Using VASP at the r2SCAN level, we obtained the formation energy, mean nearest-neighbour distance and effective hole mass of 9 crystals that contain calcium, as listed below.

```
crystal             formation energy (eV/atom)  mean nearest-neighbour distance (Å)  hole mass (mₑ)
CaZnO2 (P-6m2)                           −2.23                                 2.18            1.15
Ca3GeS (Pnma)                            −1.33                                 2.80            0.86
Ca2ZnO3 (P-6m2)                          −2.53                                 2.21            1.93
CaSiN2 (I-42d)                           −1.47                                 1.92            1.31
Ca2TaAlO6 (P4/mmm)                       −3.31                                 2.04            1.21
CaZnHgS3 (P3m1)                          −1.02                                 2.47            0.54
BaCaPI (Pmm2)                            −1.37                                 2.94            1.21
CaHfAl2O6 (I-42m)                        −3.39                                 1.95            1.03
CaMgTe4 (P2_1/c)                         −0.95                                 2.87            0.55
```

Crystals with a larger mean nearest-neighbour distance tend to have a higher formation energy as well. One departure from this trend involves Ca2ZnO3 and CaSiN2: although the mean nearest-neighbour distance of Ca2ZnO3 is larger (2.21 Å versus 1.92 Å), its formation energy, −2.53 eV/atom, is lower than that of CaSiN2, −1.47 eV/atom. Likewise, BaCaPI shows a larger mean nearest-neighbour distance than CaZnHgS3 (2.94 Å and 2.47 Å, respectively) but a formation energy that is lower (−1.37 eV/atom against −1.02 eV/atom). For CaSiN2 and CaHfAl2O6, the mean nearest-neighbour distance is nearly identical (1.92 Å, 1.95 Å), while the formation energy differs clearly (−1.47 eV/atom, −3.39 eV/atom). At −0.95 eV/atom, the formation energy of CaMgTe4 is the highest in the table. That of CaHfAl2O6, −3.39 eV/atom, is the lowest.

Not all of these crystals are necessarily accessible, since calculations of this kind do not address whether they can be made, and some exist only on paper.